## Degree of spin polarisation near the Fermi level, density of states near the Fermi level and net spin moment per atom for a set of crystals of space group P4/mmm

Given below are degree of spin polarisation near the Fermi level, density of states near the Fermi level and net spin moment per atom of 8 crystals of space group P4/mmm, as calculated with PW91 using FLEUR MaX-R8.1. Structures were relaxed beforehand with PBE, not with the method used here.

```
crystal	degree of spin polarisation (%)	DOS within 0.2 eV of the Fermi level (states/eV per atom)	net moment per atom (μB)
MnAl2Cu	4	0.4	0.54
MnAl2Ag	13	0.5	0.50
Mn6Cd2CN	22	0.7	1.80
MnAl2Ni	22	0.5	0.54
FeAgPd6	28	1.0	0.56
Fe6SiGe	63	0.7	1.57
Fe3Co2Ni	71	1.1	2.08
PrLuSn6	72	1.9	0.30
```

At 1.9 states/eV per atom, the density of states near the Fermi level of PrLuSn6 is the highest in the table. The lowest is that of MnAl2Cu, at 0.4 states/eV per atom. A tendency is seen: as the density of states near the Fermi level rises, the degree of spin polarisation near the Fermi level mostly rises with it. Compare FeAgPd6 (density of states near the Fermi level 1.0 states/eV per atom, degree of spin polarisation near the Fermi level 28 %) with Fe6SiGe (density of states near the Fermi level 0.7 states/eV per atom, degree of spin polarisation near the Fermi level 63 %). FeAgPd6 has the higher density of states near the Fermi level, yet the lower degree of spin polarisation near the Fermi level. The mean density of states near the Fermi level is 0.5 states/eV per atom for the 4 crystals that contain manganese and 1.2 states/eV per atom for all others.